The table lists the formation energy and density of 19 crystals of space group C2/m, which I calculated with MACE-MPA-0 in MACE 0.3.16.

<table>
<tr><th>crystal</th><th>formation energy (eV/atom)</th><th>density (g/cm³)</th></tr>
<tr><td>Nb2S5</td><td>-0.59</td><td>2.7</td></tr>
<tr><td>Mg2TiB6</td><td>-0.46</td><td>3.3</td></tr>
<tr><td>LiNbO3</td><td>-2.59</td><td>3.9</td></tr>
<tr><td>Li2AlGaO4</td><td>-2.47</td><td>4.2</td></tr>
<tr><td>TiSi3O8</td><td>-2.84</td><td>4.2</td></tr>
<tr><td>Li2CdSiO4</td><td>-2.08</td><td>4.5</td></tr>
<tr><td>YSc3In2P2N4</td><td>-0.91</td><td>5.2</td></tr>
<tr><td>Ge2N2O</td><td>-0.51</td><td>5.9</td></tr>
<tr><td>TiZnTl2S4</td><td>-0.74</td><td>5.9</td></tr>
<tr><td>Ga3AlN4</td><td>-0.32</td><td>6.5</td></tr>
<tr><td>Ni3Te4</td><td>-0.24</td><td>7.8</td></tr>
<tr><td>TiNbMo2</td><td>-0.08</td><td>8.4</td></tr>
<tr><td>Co4CuRu</td><td>0.16</td><td>9.5</td></tr>
<tr><td>Ta2Nb3N5</td><td>-0.97</td><td>10.5</td></tr>
<tr><td>CrW3Mo2N6</td><td>-0.31</td><td>12.5</td></tr>
<tr><td>W3Mo4</td><td>0.00</td><td>14.0</td></tr>
<tr><td>Fe3Ni2AgPt6</td><td>-0.13</td><td>15.1</td></tr>
<tr><td>NbW4Mo</td><td>-0.05</td><td>15.7</td></tr>
<tr><td>TaNbRe2</td><td>-0.18</td><td>16.5</td></tr>
</table>

Broadly, the density rises with the formation energy across the table, though not in every case. This does not hold for Mg2TiB6 and Ta2Nb3N5. With -0.46 eV/atom against -0.97 eV/atom, Mg2TiB6 has the higher formation energy, yet its density is lower: 3.3 g/cm³ against 10.5 g/cm³. Co4CuRu and TaNbRe2 are a further exception: Co4CuRu has the higher formation energy (0.16 eV/atom against -0.18 eV/atom), yet its density is lower than that of TaNbRe2 (9.5 g/cm³ against 16.5 g/cm³). Some of these crystals exist only on paper, and calculations like these do not tell whether all of them can be made.